## Table of c/a ratio, shortest interatomic distance and volume per atom: crystals that contain tellurium

The table below gives the c/a ratio, shortest interatomic distance and volume per atom of 9 crystals that contain tellurium. All values were calculated with PBE+D3(BJ) in the unnamed code.

\begin{tabular}{lrrrr}
\hline
crystal & structure & c/a & shortest distance (Å) & volume per atom (Å³) \\
\hline
GeSb2Te4 & R-3m & 9.46 & 2.965 & 29.9 \\
SnSb2Te4 & R-3m & 9.42 & 3.008 & 31.4 \\
Sb2Te3 & tetradymite & 6.97 & 3.005 & 31.5 \\
Bi2Te3 & tetradymite & 6.90 & 3.068 & 33.6 \\
GeSb4Te7 & P-3m1 & 5.50 & 2.968 & 30.6 \\
BiTe & P-3m1 & 5.41 & 3.059 & 33.8 \\
Ge2Sb2Te5 & P-3m1 & 4.12 & 2.832 & 30.1 \\
MoTe2 & 2H-MoS2 type & 3.92 & 2.716 & 24.2 \\
PtTe2 & P-3m1 & 1.26 & 2.706 & 24.2 \\
\hline
\end{tabular}

On the whole, a larger shortest interatomic distance goes together with a larger volume per atom in this table. The tendency does not hold for GeSb2Te4 and Ge2Sb2Te5. With 2.965 Å against 2.832 Å, GeSb2Te4 has the larger shortest interatomic distance, but with 29.9 Å³ against 30.1 Å³, its volume per atom is smaller.